We consider 11 crystals of two elements. Their minimum optical phonon frequency and volume per atom, given in the table, are results of MACE-MPA-0 calculations carried out in MACE 0.3.16.

\begin{tabular}{lrr}
\hline
crystal & min. optical phonon at Γ (cm⁻¹) & volume per atom (Å³) \\
\hline
MnFe7 (P-6m2) & 58 & 10.172 \\
FeRu7 (Fm-3m) & 72 & 13.744 \\
PtIr (R-3m) & 88 & 14.918 \\
Al3Cu (C2/m) & 78 & 15.077 \\
In4Ni (Ccce) & 39 & 23.138 \\
PtSb2 (Pa-3) & 64 & 23.448 \\
Cd7Sb (P4/mmm) & -26 & 23.588 \\
Au2Se3 (Fdd2) & 41 & 25.907 \\
CdS (P6\_3mc) & 18 & 26.310 \\
GePb (wurtzite) & 29 & 31.910 \\
Ba3Co (Cmmm) & 39 & 48.645 \\
\hline
\end{tabular}

On the whole, crystals with a higher minimum optical phonon frequency have a smaller volume per atom. The tendency does not hold in every case. Compare Ba3Co and Cd7Sb: the former has the higher minimum optical phonon frequency (39 cm⁻¹ against −26 cm⁻¹), but its volume per atom is larger (48.645 Å³ against 23.588 Å³). A second exception is found in Al3Cu and MnFe7: Al3Cu has the higher minimum optical phonon frequency (78 cm⁻¹ against 58 cm⁻¹), yet its volume per atom of 15.077 Å³ is larger than that of MnFe7, which is 10.172 Å³. Of the crystals in the table, PtIr has the highest minimum optical phonon frequency, at 88 cm⁻¹, and Cd7Sb the lowest, at −26 cm⁻¹. In the table above, a negative frequency denotes an imaginary frequency. Its presence indicates that the structure is not stable in this form.